For this table we took 14 crystals of space group I4/mmm and ran PBEsol calculations in VASP 6.6.1 to get their density and maximum atomic spin moment. We did not compute the mean atomic mass. We just read it off the chemical formula.

```
crystal      mean atomic mass (u)  density (g/cm³)  max. spin moment of an atom (μB)
CeAg2Ge2                    100.2            8.508                             0.726
TiCo3                        56.2            8.281                             1.138
Hf5TiCr2N8                   72.3           11.332                             2.500
Mn3Ga2Co6Si                  57.2            8.616                             2.800
CoPt2                       149.7           18.230                             1.948
CeNi2As2                     81.5            8.434                             0.224
LaMn4Al8                     44.2            4.756                             2.169
Sr3Mn2Br2O5                  51.0            5.185                             3.585
K2CuF4                       31.1            3.436                             0.385
Nd2PdO4                      65.6            8.198                             2.740
Mn2Cu3                       60.1            8.128                             3.453
Hf2Ru3N5                     73.0           11.789                             0.482
Sm2CuS4                      70.4            5.823                             5.258
Co2Ir2Ru                    120.7           15.980                             1.524
```

Sm2CuS4 stood out with the largest maximum atomic spin moment of the set, 5.258 μB, and CeNi2As2 with the smallest maximum atomic spin moment, 0.224 μB. We looked for a link between maximum atomic spin moment and mean atomic mass and, for these crystals, did not find a clear one. We grouped together the 4 crystals that contain manganese. Their maximum atomic spin moment averaged 3.002 μB, while the other crystals averaged 1.693 μB.